# Crystals that contain sodium: volume per atom and formation energy

Each row is one of 16 crystals that contain sodium. The columns give the volume per atom and formation energy. These are calculated values (PBEsol, VASP 6.6.1).

\begin{tabular}{lrr}
\hline
crystal & volume per atom (Å³) & formation energy (eV/atom) \\
\hline
NaHg2Bi (Heusler) & 25.3 & -0.185 \\
Na4H3Cl (Pm-3m) & 17.2 & -0.552 \\
NaPbAs (P4\_2/mmc) & 30.1 & -0.029 \\
NaPt2S3 (R-3m) & 20.3 & -0.641 \\
KBaNa4 (P-6m2) & 44.9 & 0.013 \\
Na3LiNb4O12 (R3) & 11.7 & -2.614 \\
NaLiFe2As2 (P4mm) & 16.1 & -0.376 \\
NaCdP (P6\_3mc) & 25.0 & -0.241 \\
NaLu2CuO4 (I-4m2) & 12.3 & -2.664 \\
Na3TaNb2O9 (Cmmm) & 12.3 & -2.627 \\
Na2Cd3Se2S2 (Cmm2) & 26.0 & -0.686 \\
BaNa2SiS4 (I-42m) & 24.0 & -1.340 \\
NaHf2FeO6 (I-42m) & 12.0 & -2.551 \\
NaInGeF6 (F-43m) & 15.7 & -2.418 \\
Na3Hg (I4/mmm) & 27.4 & -0.134 \\
Na5CuSb2 (R-3m) & 26.2 & -0.315 \\
\hline
\end{tabular}

- Crystals with a larger volume per atom tend to have a higher formation energy as well.
- The trend is not strict. For Na2Cd3Se2S2 the volume per atom is 26.0 Å³, for NaLiFe2As2 it is 16.1 Å³. So Na2Cd3Se2S2 has the larger volume per atom. But the formation energy of Na2Cd3Se2S2 (-0.686 eV/atom) is lower than that of NaLiFe2As2 (-0.376 eV/atom).
- Take the 4 crystals that contain oxygen. On average, their formation energy is -2.614 eV/atom. The other crystals average -0.575 eV/atom.